**Calculated band gaps for crystals that contain tin**

Calculated band gaps of 10 crystals that contain tin (r2SCAN, VASP). The structures used here were relaxed with PBE in advance. The mean atomic mass requires no calculation, only the formula.

| crystal | mean atomic mass (u) | band gap (eV) |
|---|---|---|
| Ge2SnPb (P3m1) | 118 | 0.00 |
| ZnSnSe2 (I4/mcm) | 86 | 0.00 |
| Mn3Fe3Sn2N2 (P-4m2) | 60 | 0.00 |
| Fe3Cu3Sn2 (P-6m2) | 74 | 0.00 |
| CdSnTeS (R3m) | 98 | 0.00 |
| GeSn2N4 (Pm) | 52 | 0.70 |
| Zr2SnPbO6 (Pmm2) | 60 | 1.99 |
| SnSiO4 (Pmma) | 35 | 2.78 |
| ZrSn3O8 (Fmm2) | 48 | 3.16 |
| Ba3Zr2SnO9 (Cmmm) | 57 | 4.15 |

Where the mean atomic mass is higher, the band gap is mostly smaller. Ba3Zr2SnO9 is an exception: its mean atomic mass is higher than that of SnSiO4 (57 u against 35 u), yet its band gap is larger (4.15 eV against 2.78 eV). For the 4 crystals that contain oxygen, the band gap averages 3.02 eV. The remaining crystals average 0.12 eV.